For 12 crystals that contain gold, the density and volume per atom were calculated with LDA, using VASP. The results are given in the following table. The column for the mean atomic mass was determined by the formula of each compound, not by the calculations.

| crystal | density (g/cm³) | volume per atom (Å³) | mean atomic mass (u) |
|---|---|---|---|
| Au3Pt (I4/mmm) | 20.185 | 16.17 | 196.5 |
| Au3Pt (Cu3Au type) | 20.180 | 16.17 | 196.5 |
| AuW (CsCl type) | 19.657 | 16.08 | 190.4 |
| AgAu (WC type) | 15.457 | 16.37 | 152.4 |
| AgAuSb2 (Cmmm) | 10.572 | 21.53 | 137.1 |
| InAuPdSn (F-43m) | 11.753 | 18.96 | 134.2 |
| AuPdSn4 (P4/mmm) | 9.392 | 22.93 | 129.7 |
| InAuSe2 (I4/mcm) | 9.195 | 21.21 | 117.4 |
| LiAg2Au (I4/mmm) | 11.316 | 15.39 | 104.9 |
| LiAuPd2 (Heusler) | 11.999 | 14.42 | 104.2 |
| Ag3AuS2 (R32) | 7.416 | 21.82 | 97.5 |
| SrAu2SnO4 (P-3m1) | 8.361 | 16.49 | 83.0 |

Of the crystals in the table, AuPdSn4 had the largest volume per atom, at 22.93 Å³, and LiAuPd2 the smallest, at 14.42 Å³. Crystals with a larger volume per atom generally had a lower density. This did not hold for Au3Pt (I4/mmm) and LiAuPd2. The volume per atom of Au3Pt (I4/mmm), 16.17 Å³, exceeded that of LiAuPd2, 14.42 Å³, but the density of Au3Pt (I4/mmm) was higher, at 20.185 g/cm³ against 11.999 g/cm³. The higher density of Au3Pt (I4/mmm) despite its larger volume per atom followed from its heavier atoms: the mean atomic mass was 196.5 u for Au3Pt (I4/mmm) and 104.2 u for LiAuPd2.